Young's modulus, volume per atom, bulk modulus and Debye temperature for a set of crystals that contain tungsten

The table lists the Young's modulus, volume per atom, bulk modulus and Debye temperature of 13 crystals that contain tungsten. All values were calculated with PET-OMat-S in UPET.

<table>
<tr><th>crystal</th><th>structure</th><th>Young's modulus (GPa)</th><th>volume per atom (Å³)</th><th>bulk modulus (GPa)</th><th>elastic Debye temperature (K)</th></tr>
<tr><td>HfWCN</td><td>R3m</td><td>390.74</td><td>11.2</td><td>293.4</td><td>483.1</td></tr>
<tr><td>WMoSi4</td><td>Cmme</td><td>380.81</td><td>13.6</td><td>208.7</td><td>615.0</td></tr>
<tr><td>AlWC2</td><td>P-6m2</td><td>228.21</td><td>11.7</td><td>223.3</td><td>472.1</td></tr>
<tr><td>PdWS4</td><td>Imma</td><td>41.70</td><td>20.4</td><td>40.1</td><td>203.2</td></tr>
<tr><td>Na2Cu2WO6</td><td>C2/m</td><td>97.40</td><td>12.9</td><td>65.1</td><td>381.9</td></tr>
<tr><td>NbW6</td><td>C2/m</td><td>319.30</td><td>16.4</td><td>276.1</td><td>348.2</td></tr>
<tr><td>ZrCo2WO8</td><td>Amm2</td><td>64.16</td><td>13.7</td><td>49.0</td><td>302.4</td></tr>
<tr><td>Ir2RuWO8</td><td>Cmmm</td><td>256.37</td><td>11.2</td><td>252.3</td><td>466.4</td></tr>
<tr><td>WMo6</td><td>Fmmm</td><td>300.56</td><td>15.8</td><td>253.5</td><td>421.9</td></tr>
<tr><td>WMoSi2Ge2</td><td>Amm2</td><td>329.02</td><td>14.5</td><td>180.8</td><td>520.7</td></tr>
<tr><td>TaNb2WMo</td><td>Amm2</td><td>156.84</td><td>17.3</td><td>210.6</td><td>278.2</td></tr>
<tr><td>TaW2Mo2C5</td><td>P-6m2</td><td>549.38</td><td>10.7</td><td>343.0</td><td>633.8</td></tr>
<tr><td>HfVWC3</td><td>P3m1</td><td>447.64</td><td>10.6</td><td>285.9</td><td>590.1</td></tr>
</table>

The Young's modulus is highest for TaW2Mo2C5, with 549.38 GPa. It is lowest for PdWS4, with 41.70 GPa. The Young's modulus and the Debye temperature tend to rise together. Where the Young's modulus is higher, the Debye temperature is mostly higher too.

NbW6 does not fit the pattern when set beside AlWC2. Its Young's modulus is higher (319.30 GPa against 228.21 GPa). Its Debye temperature is lower (348.2 K against 472.1 K). The Young's modulus averages 403.99 GPa over the 4 crystals that contain carbon. Over the rest it averages 216.24 GPa.

These calculations do not show whether all of these crystals can be made. Some exist only on paper.